# Crystals that contain oxygen: computed density of states near the Fermi level and maximum atomic spin moment

Below are the density of states near the Fermi level and maximum atomic spin moment of 9 crystals that contain oxygen. These were computed, not measured. We used WC as run in GPAW. The crystal structures had been relaxed with PBE before these calculations. Unlike the other columns, the mean atomic mass was not computed. It was derived from the formula.

| crystal | structure | mean atomic mass (u) | DOS within 0.2 eV of the Fermi level (states/eV per atom) | max. spin moment of an atom (μB) |
|---|---|---|---|---|
| SrRu2PbO6 | Imm2 | 59.3 | 0.55 | 1.2 |
| Mn2O3 | R-3c | 31.6 | 0.60 | 3.4 |
| TiVO4 | I-4m2 | 27.1 | 0.55 | 0.9 |
| VWO4 | I-4m2 | 49.8 | 0.54 | 1.9 |
| ScNiAu2O4 | P-3m1 | 70.2 | 0.31 | 0.9 |
| Al2TlCuO4 | P-6m2 | 48.2 | 0.17 | 0.1 |
| TiVO4 | Imm2 | 27.1 | 0.49 | 0.9 |
| Ca2NbFeO6 | Pmm2 | 32.5 | 0.24 | 3.2 |
| Ba2NbFeO6 | Pmm2 | 51.9 | 0.24 | 3.4 |

Maximum atomic spin moment and density of states near the Fermi level showed no clear relation in this table.